### Minimum optical phonon frequency, formation energy, effective hole mass and Young's modulus of crystals that contain germanium

The table lists the minimum optical phonon frequency, formation energy, effective hole mass and Young's modulus of 8 crystals that contain germanium. The values were calculated with r2SCAN in the unnamed plane-wave code.

<table>
<tr><th>crystal</th><th>structure</th><th>min. optical phonon at Γ (cm⁻¹)</th><th>formation energy (eV/atom)</th><th>hole mass (mₑ)</th><th>Young's modulus (GPa)</th></tr>
<tr><td>SiGe2SnO8</td><td>Immm</td><td>30.0</td><td>-2.019</td><td>1.4</td><td>331.13</td></tr>
<tr><td>HfGeO4</td><td>P2_1/c</td><td>61.7</td><td>-2.712</td><td>1.9</td><td>306.49</td></tr>
<tr><td>Si2Ge3Sn</td><td>I-4m2</td><td>69.7</td><td>0.062</td><td>0.1</td><td>125.75</td></tr>
<tr><td>Si5Ge6Sn</td><td>C2</td><td>81.8</td><td>0.038</td><td>0.1</td><td>139.39</td></tr>
<tr><td>HfGeO4</td><td>P-42_1m</td><td>94.0</td><td>-2.701</td><td>2.0</td><td>313.07</td></tr>
<tr><td>Si7GeC8</td><td>P3m1</td><td>100.0</td><td>-0.265</td><td>0.6</td><td>455.60</td></tr>
<tr><td>ZnGeP2</td><td>I-42d</td><td>101.6</td><td>-0.289</td><td>0.2</td><td>136.29</td></tr>
<tr><td>TiMnRhGe</td><td>F-43m</td><td>215.0</td><td>-0.545</td><td>0.3</td><td>298.20</td></tr>
</table>

Most crystals with a higher Young's modulus also show a larger effective hole mass. Compare Si7GeC8 and HfGeO4 (P2_1/c). The Young's modulus is 455.60 GPa for Si7GeC8 and 306.49 GPa for HfGeO4 (P2_1/c). The effective hole mass is 0.6 mₑ for Si7GeC8 and 1.9 mₑ for HfGeO4 (P2_1/c). So Si7GeC8 has the higher Young's modulus but the smaller effective hole mass. The mean Young's modulus is 198.76 GPa for the 3 crystals that contain tin. It is 301.93 GPa for the rest. The Young's modulus ranges from 125.75 GPa for Si2Ge3Sn to 455.60 GPa for Si7GeC8.